# Crystals of space group Cm that contain phosphorus: Young's modulus, maximum zone-centre phonon frequency without LO shift, density and minimum optical phonon frequency

We ran PET-OMat-S calculations in UPET for 8 crystals of space group Cm that contain phosphorus and report their Young's modulus, maximum zone-centre phonon frequency without LO shift, density and minimum optical phonon frequency in the following table.

| crystal | Young's modulus (GPa) | max. phonon at Γ, no LO shift (cm⁻¹) | density (g/cm³) | min. optical phonon at Γ (cm⁻¹) |
|---|---|---|---|---|
| Al2Ga6PN7 | 218 | 714 | 5.022 | 76 |
| Al2GaAs2P | 104 | 407 | 3.721 | 85 |
| Ga4SbAs2P | 91 | 330 | 4.920 | 52 |
| Ga5InSb3P3 | 81 | 330 | 4.880 | 43 |
| AlIn4BAs5P | 78 | 512 | 4.989 | 42 |
| Ga2In2SbP3 | 78 | 331 | 4.710 | 41 |
| In8SbP7 | 72 | 311 | 4.731 | 32 |
| Al5In2Sb5P2 | 71 | 381 | 4.285 | 36 |

The Young's modulus ranges from 71 GPa for Al5In2Sb5P2 to 218 GPa for Al2Ga6PN7. As a rule, the minimum optical phonon frequency tends to be higher where the Young's modulus is higher. An example that does not fit is Al2Ga6PN7, whose Young's modulus (218 GPa) is higher than that of Al2GaAs2P (104 GPa), although its minimum optical phonon frequency (76 cm⁻¹) is lower than that of Al2GaAs2P (85 cm⁻¹). The 5 crystals that contain indium have a mean Young's modulus of 76 GPa, the others one of 138 GPa.